The table below lists the band gaps of 14 crystals that contain chlorine, calculated with r2SCAN in GPAW. Prior to these calculations, all structures were relaxed with PBEsol. Unlike the other columns, the mean atomic mass is not a result of the calculations but is obtained from the formula of each crystal.

```
crystal,structure,band gap (eV),mean atomic mass (u)
LiAgCl2,R-3m,3.36,46.4
Ag2AuCl3,P-3m1,0.50,86.5
Au2BrCl,Amm2,0.00,127.3
K2Na2AsCl,Pmn2_1,0.24,39.1
CaCl2,fluorite,5.34,37.0
NaAg3Cl4,Pm-3m,1.62,61.1
CsRbTlSbCl6,F-43m,1.43,75.7
Mg4AsCl5,P-62m,3.19,34.9
RbAgCl2,P-3m1,3.11,66.1
Cu4BrCl3,P-43m,1.01,55.1
K4H3Cl,Pm-3m,3.83,24.4
K2AgCl3,P-3m1,3.37,48.7
CsScBr2Cl,P4/mmm,0.00,74.6
Cu2AuCl3,P-3m1,0.00,71.7
```

The mean band gap is 0.17 eV for the 3 entries that contain gold and 2.41 eV for all other entries. An inverse relation between band gap and mean atomic mass is apparent. Crystals whose band gap is larger generally have a lower mean atomic mass, though not in every case. One departure from the trend concerns RbAgCl2 and K2Na2AsCl. With 3.11 eV against 0.24 eV, RbAgCl2 has the larger band gap, but its mean atomic mass (66.1 u) is higher than that of K2Na2AsCl (39.1 u).